# Calculated maximum shift of a host atom, outward shift of the neighbours and defect formation energy of point defects in crystals that contain selenium

The following table gives calculated maximum shift of a host atom, outward shift of the neighbours and defect formation energy for 11 point defects in crystals that contain selenium. The calculations used PBE+D3(BJ) as implemented in GPAW.

<table>
<tr><th>crystal</th><th>crystal structure</th><th>defect</th><th>max. shift of a host atom (Å)</th><th>mean outward shift of neighbours (Å)</th><th>defect formation energy (eV)</th></tr>
<tr><td>Ga4Se3S</td><td>P3m1</td><td>S-on-Se antisite (site 2 of 3), +2% biaxial strain in the (0001) plane, cell of 32 atoms</td><td>0.037</td><td>-0.04</td><td>-0.27</td></tr>
<tr><td>Ga4SeS3</td><td>P3m1</td><td>Se-on-S antisite (site 1 of 3), cell of 32 atoms</td><td>0.032</td><td>0.03</td><td>0.35</td></tr>
<tr><td>HfTiSe2S2</td><td>P2/m</td><td>Ti-on-Hf antisite, cell of 24 atoms</td><td>0.086</td><td>-0.08</td><td>0.78</td></tr>
<tr><td>NbMoSe2S2</td><td>P3m1</td><td>Se vacancy (next to 3 Nb), cell of 23 atoms</td><td>0.316</td><td>0.13</td><td>2.31</td></tr>
<tr><td>NbMoSe4</td><td>P-6m2</td><td>Se vacancy (next to 3 Nb), cell of 23 atoms</td><td>0.287</td><td>0.16</td><td>2.60</td></tr>
<tr><td>W3MoSe6S2</td><td>P3m1</td><td>Se vacancy (site 3 of 6), cell of 35 atoms</td><td>0.087</td><td>-0.08</td><td>3.01</td></tr>
<tr><td>W3MoSe8</td><td>P-6m2</td><td>Se-on-W antisite (site 1 of 2), cell of 36 atoms</td><td>0.179</td><td>0.13</td><td>4.68</td></tr>
<tr><td>WSeS</td><td>P-6m2</td><td>W vacancy (next to 6 Se), cell of 23 atoms</td><td>0.086</td><td>-0.08</td><td>4.78</td></tr>
<tr><td>W4Se5S3</td><td>P3m1</td><td>Se-on-W antisite (site 1 of 4), cell of 36 atoms</td><td>0.176</td><td>0.13</td><td>4.97</td></tr>
<tr><td>WMo3Se5S3</td><td>P3m1</td><td>Se-on-Mo antisite (site 1 of 3), cell of 36 atoms</td><td>0.202</td><td>0.14</td><td>5.35</td></tr>
<tr><td>TaMoSeS3</td><td>P3m1</td><td>Mo vacancy, cell of 23 atoms</td><td>0.112</td><td>-0.01</td><td>5.78</td></tr>
</table>

Averaged over the 6 crystals that contain molybdenum, the outward shift of the neighbours is 0.08 Å, compared with -0.01 Å for the remaining entries. Where the maximum shift of a host atom is larger, the outward shift of the neighbours is usually larger too. Take the Se vacancy in W3MoSe6S2 and the Se-on-S antisite in Ga4SeS3. The maximum shift of a host atom of the Se vacancy in W3MoSe6S2 is larger, 0.087 Å against 0.032 Å, but its outward shift of the neighbours, -0.08 Å, is smaller than that of the Se-on-S antisite in Ga4SeS3, 0.03 Å. The Se vacancy in NbMoSe2S2 is a further exception when compared with the Se-on-Mo antisite in WMo3Se5S3. Its maximum shift of a host atom is larger, 0.316 Å versus 0.202 Å, but its outward shift of the neighbours is smaller, 0.13 Å versus 0.14 Å.

The energies listed apply to neutral defects, taking the pure elements as the source and sink of exchanged atoms.